The values in this table are calculated formation energy, band gap and mean nearest-neighbour distance for 8 crystals that contain oxygen, obtained with RPBE as implemented in SIESTA 5.4.2.

```
crystal,structure,formation energy (eV/atom),band gap (eV),mean nearest-neighbour distance (Å)
RhO2,rutile,-0.70,0.000,1.9806
Zn2CdO3,Cm,-1.26,0.501,2.0562
Sr2ZrTiO6,P4/mmm,-3.22,1.765,2.1693
Li2ZnGe2O6,P2,-1.65,2.623,1.8443
AlGaO3,R3m,-2.22,2.698,1.9181
TiSiO4,F-43m,-2.73,3.927,1.6743
ScAlO3,C2/m,-3.11,4.055,1.8514
SiO2,P6_222,-2.47,5.608,1.6359
```

Across the table, the band gap tends to be smaller in crystals whose mean nearest-neighbour distance is larger. Sr2ZrTiO6 and RhO2 go against this tendency. The mean nearest-neighbour distance of Sr2ZrTiO6 is larger (2.1693 Å against 1.9806 Å), yet its band gap is larger: 1.765 eV against 0.000 eV. At 2.1693 Å, the mean nearest-neighbour distance of Sr2ZrTiO6 is the largest in the table. The smallest is that of SiO2, at 1.6359 Å.

Measured band gaps are usually larger than those calculated with RPBE.